Computed maximum atomic spin moments for crystals that contain potassium

Listed below are 6 crystals that contain potassium together with their maximum atomic spin moments. These values were obtained from LDA calculations in CP2K 2026.2. The mean atomic mass is not a calculated result. It follows directly from the chemical formula.

```json
[
  {"crystal": "K4CrCuS4", "structure": "I222", "mean atomic mass (u)": 40.0, "max. spin moment of an atom (μB)": 2.951},
  {"crystal": "KCoF3", "structure": "cubic perovskite", "mean atomic mass (u)": 31.0, "max. spin moment of an atom (μB)": 2.736},
  {"crystal": "KTiPI", "structure": "R3m", "mean atomic mass (u)": 61.2, "max. spin moment of an atom (μB)": 1.000},
  {"crystal": "KTiPBr", "structure": "R3m", "mean atomic mass (u)": 49.5, "max. spin moment of an atom (μB)": 0.981},
  {"crystal": "KTiPCl", "structure": "R3m", "mean atomic mass (u)": 38.3, "max. spin moment of an atom (μB)": 0.921},
  {"crystal": "KMg9Co2", "structure": "P6/mmm", "mean atomic mass (u)": 31.3, "max. spin moment of an atom (μB)": 0.000}
]
```

No clear relation between mean atomic mass and maximum atomic spin moment is apparent in this table. At 2.951 μB, the maximum atomic spin moment of K4CrCuS4 is the largest in this set. That of KMg9Co2, at 0.000 μB, is the smallest.